Densities of states near the Fermi level of crystals of space group Pm that contain germanium

Below you'll find densities of states near the Fermi level of 15 crystals of space group Pm that contain germanium, as calculated with LAK in VASP. The crystal structures had been relaxed with r2SCAN before these calculations. Mean atomic masses are taken from the formulas rather than calculated.

| crystal | DOS within 0.2 eV of the Fermi level (states/eV per atom) | mean atomic mass (u) |
|---|---|---|
| Pt4SiGe3 | 0.22 | 128.3 |
| Pt2Ir2Si3Ge | 0.12 | 116.4 |
| HfTa3Si2Ge2 | 0.49 | 115.3 |
| Pd2Pt2Si3Ge | 0.26 | 95.0 |
| ZrHfSiGe | 0.29 | 92.6 |
| Zr3HfSi2Ge2 | 0.23 | 81.7 |
| Ni2PdRuGe4 | 0.31 | 76.9 |
| Cu2AgGe | 0.25 | 76.9 |
| Pd4Si3Ge | 0.24 | 72.8 |
| Ni2Pd2SiGe3 | 0.34 | 72.0 |
| HfTi3Si2Ge2 | 0.26 | 65.4 |
| Ti3TaSi3Ge | 0.44 | 60.2 |
| HfTi3Si3Ge | 0.25 | 59.9 |
| CoNiSiGe | 0.29 | 54.6 |
| HfSi3Ge2C2 | 0.06 | 54.0 |

No clear trend links density of states near the Fermi level to mean atomic mass in this set. Of all entries, HfTa3Si2Ge2 shows the highest density of states near the Fermi level, 0.49 states/eV per atom, and HfSi3Ge2C2 the lowest, 0.06 states/eV per atom.